# Ionisation energy and minimum direct gap of films with (110) faces that contain arsenic: calculated values

We consider 7 films with (110) faces that contain arsenic. For each of them, ionisation energy and minimum direct gap were calculated with WC, using SIESTA. Before these calculations, all structures had been relaxed with PBEsol.

| crystal | crystal structure | film | ionisation energy (eV) | minimum direct gap (eV) |
|---|---|---|---|---|
| In2AsN(110) | – | 9 Å, N at the surface | 4.790 | 0.22 |
| In2AsP(110) | – | 9 Å, P at the surface | 5.072 | 1.00 |
| MgSiAs2(110) | I-42d | 12.6 Å | 5.169 | 0.99 |
| In2SbAs(110) | – | 9 Å, Sb at the surface | 4.389 | 0.73 |
| AlAs(110) | zinc blende | 10.0 Å | 5.274 | 1.22 |
| TiRhAs(110) | – | 8 Å, As at the surface | 3.991 | 0.17 |
| InAs(110) | – | 9 Å, As at the surface | 4.899 | 0.96 |

The highest ionisation energy in the table belongs to AlAs(110), at 5.274 eV. The lowest belongs to TiRhAs(110), at 3.991 eV. Compare any two crystals in the table. In most cases, the one with the higher ionisation energy also has the larger minimum direct gap. In2AsN(110) and In2SbAs(110) run against this tendency. Although In2AsN(110) has the higher ionisation energy (4.790 eV, compared with 4.389 eV for In2SbAs(110)), its minimum direct gap of 0.22 eV is smaller than the 0.73 eV of In2SbAs(110).